### Single layers compared by band gap and electron affinity

Here are 13 single layers with their band gap and electron affinity, all calculated with PBEsol+D3 in GPAW. These values use structures that I first relax with PBE+D3(BJ).

| crystal | band gap (eV) | electron affinity (eV) |
|---|---|---|
| Mg2H2O3 | 2.8 | 1.014 |
| BaSnF4 | 4.2 | 1.457 |
| SiS2 | 3.2 | 3.312 |
| MgZnCl4 | 4.7 | 3.348 |
| InTe | 1.6 | 3.699 |
| AlB3P2N2 | 1.6 | 3.770 |
| SiP | 1.8 | 4.007 |
| Bi2Sb4Te9 | 0.8 | 4.088 |
| Sb2Te2Se | 0.7 | 4.106 |
| CdHgBr4 | 2.3 | 4.766 |
| InClO | 2.6 | 5.052 |
| In2PBr | 0.2 | 5.061 |
| LiAuI4 | 0.8 | 5.209 |

Crystals with a larger electron affinity mostly have a smaller band gap, though not without exception. InClO and InTe go against this: InClO has the larger electron affinity (5.052 eV against 3.699 eV), yet its band gap is larger, 2.6 eV against 1.6 eV. The electron affinity ranges from 1.014 eV for Mg2H2O3 up to 5.209 eV for LiAuI4.